We calculated the distance to the site's neighbours and substitution energy of 9 bismuth-doped crystals that contain selenium with rev-vdW-DF2 in VASP 6.6.1. The results are collected in the table below.

| crystal | crystal structure | defect | mean distance to neighbours (Å) | substitution energy (eV) |
|---|---|---|---|---|
| SnSe2 | CdI2 type | Bi-doped, cell of 27 atoms | 3.074 | 1.3 |
| NbWMo2Se8 | P-6m2 | Bi-doped, cell of 36 atoms | 2.892 | 2.4 |
| Hf2Se3S | P3m1 | Bi-doped, cell of 24 atoms | 2.834 | 4.2 |
| MoSe2 | P6_3/mmc | Bi-doped, cell of 24 atoms | 2.778 | 5.1 |
| TaMoSe2S2 | P-6m2 | Bi-doped, cell of 24 atoms | 2.700 | 4.6 |
| NbSe2 | P-6m2 | Bi-doped, cell of 36 atoms | 3.092 | 1.8 |
| Pt3TeSe5 | P3m1 | Bi-doped, cell of 36 atoms | 2.846 | 0.9 |
| Ge2Sn2Te3Se | Pm | Bi-doped, cell of 32 atoms | 3.267 | 0.7 |
| GaIn3Te2Se2 | P3m1 | Bi-doped, cell of 32 atoms | 2.933 | 1.2 |

Bi-doped MoSe2 has the highest substitution energy, 5.1 eV. Bi-doped Ge2Sn2Te3Se has the lowest, 0.7 eV. When the crystals are compared by distance to the site's neighbours, those with a larger distance to the site's neighbours mostly have a lower substitution energy. Bi-doped NbSe2 and Bi-doped Pt3TeSe5 do not follow this tendency. Bi-doped NbSe2 has the larger distance to the site's neighbours (3.092 Å against 2.846 Å), but its substitution energy is higher (1.8 eV against 0.9 eV). The mean substitution energy is 4.0 eV for the 3 crystals that contain molybdenum and 1.7 eV for the crystals that do not. The energies below describe neutral defects. Any atom added or removed is exchanged with the pure element.